We begin with a table of 7 crystals of space group Cmc2_1 and their density, mean nearest-neighbour distance and band gap. The values come from calculations with PBEsol, carried out in Quantum ESPRESSO 7.5. We should keep in mind that the mean atomic mass is taken from the formula. It is not a calculated result.

| crystal | density (g/cm³) | mean nearest-neighbour distance (Å) | band gap (eV) | mean atomic mass (u) |
|---|---|---|---|---|
| MgZrTiO5 | 4.094 | 1.9449 | 3.3 | 30.4 |
| MgZn3O4 | 5.002 | 1.9674 | 1.3 | 35.6 |
| GaCuO2 | 6.047 | 1.8744 | 0.0 | 41.3 |
| NbSbO5 | 4.916 | 1.9493 | 2.5 | 42.1 |
| Ba2InSbS5 | 4.736 | 2.6439 | 1.1 | 74.6 |
| Ba2InSbSe5 | 5.718 | 2.7743 | 0.7 | 100.7 |
| Ba2InSbTe5 | 6.032 | 2.9852 | 0.5 | 127.7 |

If we compare the mean nearest-neighbour distance with the mean atomic mass, we see a general tendency for a larger mean nearest-neighbour distance to come with a higher mean atomic mass. An exception is MgZrTiO5. Its mean nearest-neighbour distance (1.9449 Å) is larger than that of GaCuO2 (1.8744 Å), while its mean atomic mass (30.4 u) is lower than that of GaCuO2 (41.3 u). The mean nearest-neighbour distance ranges from 1.8744 Å for GaCuO2 to 2.9852 Å for Ba2InSbTe5.